Calculated formation energy, density and band gap of crystals that contain hydrogen

The following table gives calculated values for the formation energy, density and band gap of 8 crystals that contain hydrogen. All values come from r2SCAN calculations performed in VASP.

```
crystal    structure  formation energy (eV/atom)  density (g/cm³)  band gap (eV)
InH3NF3         Aem2                      -1.655             3.61          5.077
MgCdB4H16       Cmm2                      -0.125             1.65          5.035
BaHI          P4/nmm                      -1.526             5.03          3.176
NaP3H2O9         P-1                      -2.063             2.86          6.439
Cu2H3ClO3       R-3m                      -0.869             3.75          0.000
Ba2H3NO6       P-62m                      -1.683             4.07          3.050
AlTlH4        I4/mcm                       0.069             5.54          0.290
ThNi2H2       P6/mmm                      -0.401            10.33          0.000
```

As a rule, those crystals whose band gap is larger have a density that is lower. Not every pair follows the trend. BaHI, whose band gap is larger than that of Cu2H3ClO3 (3.176 eV versus 0.000 eV), has a density of 5.03 g/cm³, which is higher than the 3.75 g/cm³ found for Cu2H3ClO3. The density ranges from 1.65 g/cm³ for MgCdB4H16 to 10.33 g/cm³ for ThNi2H2.

The calculations say nothing about whether all of these crystals can be prepared, and some of them have so far existed only on paper.